## Band gap and isotopically pure lattice thermal conductivity at 300 K of crystals that contain indium from calculation

For 18 crystals that contain indium I calculated the band gap and isotopically pure lattice thermal conductivity at 300 K with r2SCAN, running the calculations in the unnamed plane-wave code. The results are in the table that follows.

| crystal | structure | band gap (eV) | lattice thermal conductivity at 300 K, single isotopes (W/(m K)) |
|---|---|---|---|
| CaIn2O4 | spinel | 2.643 | 15 |
| In2S3 | I4_1md | 2.290 | 2 |
| Sc2Al2InN5 | C2/m | 2.210 | 6 |
| Ga7InN8 | P3m1 | 1.866 | 113 |
| AlInP2 | Pmn2_1 | 1.856 | 31 |
| Al2Ga2InP5 | Imm2 | 1.742 | 33 |
| Al3InAs4 | Pmm2 | 1.695 | 26 |
| AlIn3P4 | P3m1 | 1.530 | 37 |
| Al5InSb6 | C222 | 1.437 | 23 |
| AlGaIn2P4 | R3m | 1.339 | 37 |
| Ga2In3P5 | Imm2 | 1.318 | 39 |
| Al3In2As2P3 | R3m | 1.243 | 24 |
| AlGaIn4P6 | P3m1 | 1.078 | 32 |
| GaInN2 | Pmc2_1 | 0.848 | 75 |
| Ga5InAs6 | P3m1 | 0.474 | 21 |
| Ga7InSb8 | F-43m | 0.184 | 21 |
| In5SbAs4 | Imm2 | 0.000 | 13 |
| In6Sb2AsP3 | P3m1 | 0.000 | 11 |

In this table I see no clear relation between the isotopically pure lattice thermal conductivity at 300 K and the band gap.